## Values of Young's modulus, elastic constant C11 and formation energy calculated for crystals of space group I4/mmm that contain platinum

Listed below are the Young's modulus, elastic constant C11 and formation energy of 10 crystals of space group I4/mmm that contain platinum, as calculated with r2SCAN using the unnamed code.

| crystal | Young's modulus (GPa) | C11 (GPa) | formation energy (eV/atom) |
|---|---|---|---|
| Al4Pt | 146.82 | 178.6 | −0.3951 |
| Al2Pt | 121.12 | 179.0 | −0.7577 |
| NbAl5Pt2 | 183.85 | 227.2 | −0.6892 |
| NiCu2Pt | 157.69 | 245.5 | −0.0632 |
| Cu2PtRh | 156.84 | 279.1 | 0.0027 |
| CuPt8 | 215.98 | 375.5 | −0.0615 |
| ZrPt8 | 230.11 | 378.9 | −0.5457 |
| LiPt8 | 248.07 | 379.6 | −0.2006 |
| PtRhRu2 | 458.80 | 504.9 | 0.0524 |
| PtRhIr2 | 436.75 | 515.7 | 0.0490 |

Where the elastic constant C11 is higher, the Young's modulus is mostly higher too. One deviation from the trend is found when Cu2PtRh is compared with NbAl5Pt2: with a higher elastic constant C11 (279.1 GPa against 227.2 GPa), Cu2PtRh nevertheless has a Young's modulus that is lower (156.84 GPa against 183.85 GPa). The 3 crystals that contain rhodium have a mean Young's modulus of 350.80 GPa, whereas the mean for the remaining crystals is 186.23 GPa. The Young's modulus is highest for PtRhRu2 (458.80 GPa) and lowest for Al2Pt (121.12 GPa).